Below are 14 crystals that contain cadmium. For each one, the table shows the effective electron mass and band gap that come out of our PBE calculations in VASP. The geometry comes from another method: we relax each crystal structure with PBEsol before computing anything else.

| crystal | electron mass (mₑ) | band gap (eV) |
|---|---|---|
| La2TiCdO6 (Fm-3m) | 0.844 | 2.03 |
| CdCO3 (R-3c) | 0.592 | 2.90 |
| MgCdF4 (P4/mmm) | 0.454 | 3.95 |
| CdHClO (P6_3mc) | 0.312 | 2.59 |
| Li4Cd2GeSnS8 (Pm) | 0.281 | 2.20 |
| Li2CdGeS4 (Pmn2_1) | 0.280 | 2.42 |
| HfCd2SnO6 (P4/m) | 0.222 | 1.09 |
| Mg2Zn2CdS5 (R3m) | 0.205 | 1.84 |
| CdSnO3 (C2/m) | 0.203 | 0.84 |
| CdZnS2 (P3m1) | 0.154 | 1.47 |
| Cd8SeS7 (P3m1) | 0.117 | 0.81 |
| ZnCd3Se2S2 (Pm) | 0.104 | 0.75 |
| MgCd4Te2Se3 (R3m) | 0.079 | 0.41 |
| ZnCd3Te2Se2 (Pm) | 0.072 | 0.49 |

If we scan the effective electron mass column, La2TiCdO6 comes out on top and ZnCd3Te2Se2 ends up at the bottom. Band gap and effective electron mass tend to move together here: a larger band gap usually comes with a larger effective electron mass. Take CdHClO and La2TiCdO6. The band gap of CdHClO is larger, 2.59 eV against 2.03 eV, but its effective electron mass, 0.312 mₑ, is smaller than that of La2TiCdO6, 0.844 mₑ. The 4 crystals that contain selenium have a mean effective electron mass of 0.093 mₑ, and the others have one of 0.355 mₑ.